This table contains elastic constant C13 and density of 19 crystals of space group P4/mmm that contain silicon. The values come from SevenNet-l3i5 calculations run in SevenNet 0.13.0.

| crystal | C13 (GPa) | density (g/cm³) |
|---|---|---|
| Co5Si3Ge2 | 188 | 7.60 |
| Ni3RuSi8 | 169 | 5.04 |
| Co2NiRuSi8 | 168 | 5.16 |
| FeSi2 | 160 | 4.94 |
| TiCd2SiO6 | 153 | 6.24 |
| CoPtSi4 | 152 | 7.11 |
| TiSiPb2O6 | 143 | 8.47 |
| TiCo2RuSi8 | 126 | 4.74 |
| La2ZnSiO6 | 118 | 6.73 |
| TiNiSi2 | 111 | 5.25 |
| MoSiGe | 108 | 7.45 |
| Sc2ZnSi | 74 | 4.27 |
| BaSiB12 | 56 | 3.29 |
| CaSiB12 | 56 | 2.32 |
| KSiB12 | 56 | 2.25 |
| SrSiB12 | 53 | 2.82 |
| Mg4SiGe | 40 | 2.53 |
| BaAl4Si3 | 33 | 3.16 |
| Sr6SiGeO2 | 21 | 4.17 |

Elastic constant C13 and density tend to move together here. Crystals with a higher elastic constant C13 mostly show a higher density. The tendency does not hold for FeSi2 compared with MoSiGe. With elastic constant C13 values of 160 GPa and 108 GPa, their densities are 4.94 g/cm³ and 7.45 g/cm³, so the density of FeSi2 is lower. The comparison of Ni3RuSi8 with TiSiPb2O6 runs against the tendency too: elastic constant C13 is 169 GPa for Ni3RuSi8 and 143 GPa for TiSiPb2O6, so Ni3RuSi8 has the higher elastic constant C13, but density is 5.04 g/cm³ for Ni3RuSi8 and 8.47 g/cm³ for TiSiPb2O6, which makes it lower for Ni3RuSi8. Along the series CaSiB12 56 GPa, SrSiB12 53 GPa, BaSiB12 56 GPa, where one element moves down its group, the elastic constant C13 does not change in one direction throughout. Of all entries, Co5Si3Ge2 shows the highest elastic constant C13 (188 GPa) and Sr6SiGeO2 the lowest (21 GPa).